**Table of densities of states near the Fermi level, crystals of space group I4/mmm**

The table below lists the densities of states near the Fermi level of 11 crystals of space group I4/mmm, calculated with AM05 in Quantum ESPRESSO. The geometries were not relaxed in these calculations but taken from an earlier relaxation with PBEsol. Unlike the other columns, the mean atomic mass is not obtained from the calculations but from the composition.

```json
[
  {"crystal": "WSi2", "DOS within 0.2 eV of the Fermi level (states/eV per atom)": 0.1, "mean atomic mass (u)": 80},
  {"crystal": "MoSi2", "DOS within 0.2 eV of the Fermi level (states/eV per atom)": 0.1, "mean atomic mass (u)": 51},
  {"crystal": "Au3Sn", "DOS within 0.2 eV of the Fermi level (states/eV per atom)": 0.2, "mean atomic mass (u)": 177},
  {"crystal": "TaPd3", "DOS within 0.2 eV of the Fermi level (states/eV per atom)": 0.4, "mean atomic mass (u)": 125},
  {"crystal": "Ba2CoCu2Se2O2", "DOS within 0.2 eV of the Fermi level (states/eV per atom)": 0.4, "mean atomic mass (u)": 72},
  {"crystal": "In3Sn", "DOS within 0.2 eV of the Fermi level (states/eV per atom)": 0.4, "mean atomic mass (u)": 116},
  {"crystal": "Ba2NiCu2Se2O2", "DOS within 0.2 eV of the Fermi level (states/eV per atom)": 0.5, "mean atomic mass (u)": 72},
  {"crystal": "BaNi2As2", "DOS within 0.2 eV of the Fermi level (states/eV per atom)": 0.8, "mean atomic mass (u)": 81},
  {"crystal": "CaLaBi", "DOS within 0.2 eV of the Fermi level (states/eV per atom)": 0.9, "mean atomic mass (u)": 129},
  {"crystal": "RbBr3", "DOS within 0.2 eV of the Fermi level (states/eV per atom)": 1.1, "mean atomic mass (u)": 81},
  {"crystal": "CuPd3", "DOS within 0.2 eV of the Fermi level (states/eV per atom)": 1.3, "mean atomic mass (u)": 96}
]
```

For these crystals, knowing the mean atomic mass gives little indication of the density of states near the Fermi level.